**Density of states near the Fermi level and Debye temperature of crystals of two elements**

For 11 crystals of two elements, the table gives the density of states near the Fermi level and Debye temperature as calculated with optB88-vdW. The calculations were run in CP2K. Unlike the other columns, the mean atomic mass was not calculated but taken from the formula.

| crystal | structure | mean atomic mass (u) | DOS within 0.2 eV of the Fermi level (states/eV per atom) | elastic Debye temperature (K) |
|---|---|---|---|---|
| AlRu | CsCl type | 64 | 0.81 | 504.3 |
| TaP | rock salt | 106 | 0.69 | 361.9 |
| TiB | rock salt | 29 | 0.62 | 647.4 |
| TiC | rock salt | 30 | 0.15 | 925.9 |
| YH2 | fluorite | 30 | 0.23 | 521.1 |
| YS | rock salt | 60 | 0.44 | 373.1 |
| TaP | WC type | 106 | 0.15 | 441.1 |
| LaH2 | fluorite | 47 | 0.30 | 348.3 |
| ScPd3 | Cu3Au type | 91 | 0.71 | 341.2 |
| VC | rock salt | 31 | 0.59 | 954.9 |
| InNi | CsCl type | 87 | 0.47 | 265.2 |

The lowest Debye temperature belongs to InNi, at 265.2 K. The highest belongs to VC, at 954.9 K. On the whole, the Debye temperature tends to be lower where the mean atomic mass is higher. TaP (WC type) and LaH2 go against this. The mean atomic mass of TaP (WC type) is higher (106 u against 47 u), but its Debye temperature is higher than that of LaH2 (441.1 K against 348.3 K). Of TaP (rock salt) and InNi, TaP (rock salt) has the higher mean atomic mass, 106 u to 87 u, and still its Debye temperature (361.9 K) is higher than that of InNi (265.2 K). So this pair breaks the tendency too. Taking the 5 crystals that have the rock-salt structure on their own, their Debye temperature averages 652.6 K, against 403.5 K for the rest.